### Sheets that contain chlorine: calculated energy above the bulk and band gap

The values in the table below are the energy above the bulk and band gap of 12 sheets that contain chlorine, calculated with PBE+D3(BJ) using VASP.

| crystal | form | energy above the bulk (J/m²) | band gap (eV) |
|---|---|---|---|
| HfCdCl6 | 2 layers | 0.182 | 3.7 |
| MgCl2 | 2 layers | 0.205 | 5.9 |
| Ga2Te2ICl | 4 layers | 0.241 | 1.5 |
| Zr2TiSnN4Cl4 | 3 layers | 0.252 | 1.3 |
| GaTeCl | 2 layers | 0.268 | 2.2 |
| ZrCl2 | 5 layers | 0.328 | 0.8 |
| ZrCl | 3 layers | 0.333 | 0.0 |
| LuVAs2Cl2 | 2 layers | 0.351 | 0.4 |
| Hf2PS2Cl | 2 layers | 0.412 | 0.2 |
| Ti2AsPCl2 | single layer | 0.419 | 0.7 |
| CuTe2Cl | 2 layers | 0.455 | 0.6 |
| NbBiCl | single layer | 0.470 | 0.0 |

The energy above the bulk tends to move opposite to the band gap, in the sense that crystals whose band gap is larger mostly have a lower energy above the bulk. CuTe2Cl and ZrCl go against the trend. With a band gap of 0.6 eV, CuTe2Cl lies above ZrCl at 0.0 eV, while its energy above the bulk is higher, at 0.455 J/m² against 0.333 J/m². A further case is Ti2AsPCl2 set against LuVAs2Cl2. Even though the band gap of Ti2AsPCl2 (0.7 eV) is larger than that of LuVAs2Cl2 (0.4 eV), its energy above the bulk is higher, at 0.419 J/m² compared with 0.351 J/m² for LuVAs2Cl2.